For 17 crystals that contain oxygen, the band gap, density and mean nearest-neighbour distance were calculated with PBE using VASP 6.6.1. The results are given in the table below.

| crystal | structure | band gap (eV) | density (g/cm³) | mean nearest-neighbour distance (Å) |
|---|---|---|---|---|
| LuScAlGaO6 | R3 | 4.3 | 6.3 | 1.97 |
| SrCaZr2O6 | Amm2 | 3.5 | 4.6 | 2.12 |
| Ca2CdGeO5 | Pmm2 | 1.8 | 3.1 | 1.99 |
| LaScAl2O6 | P3m1 | 2.9 | 4.8 | 2.10 |
| Ca2NbAlO6 | P4/mmm | 1.1 | 4.2 | 2.05 |
| Nb3O7F | Cmmm | 1.6 | 5.0 | 1.98 |
| MgSO | R3 | 2.1 | 2.9 | 1.87 |
| TiSi3O8 | P-4 | 4.3 | 2.0 | 1.64 |
| NiAu2O4 | I4_1/a | 0.0 | 10.0 | 1.93 |
| ZrTi2Pb3O9 | Pm | 2.2 | 7.3 | 2.02 |
| MgCu2O3 | Pmmn | 0.0 | 5.3 | 1.95 |
| ZrTiSnPbO6 | Pmm2 | 1.6 | 6.5 | 2.02 |
| Lu3NbO7 | Cmcm | 2.8 | 8.8 | 2.07 |
| Sc2SnPbO6 | Pmn2_1 | 2.1 | 6.6 | 2.14 |
| KLaCrO4 | I4mm | 0.0 | 5.2 | 2.10 |
| MgSc2PbO6 | P-6m2 | 0.9 | 5.4 | 2.06 |
| ScBiO3 | Pmm2 | 0.9 | 6.5 | 2.16 |

Within this table, the band gap could not be predicted from the density.

Band gaps obtained with PBE usually fall short of measured values.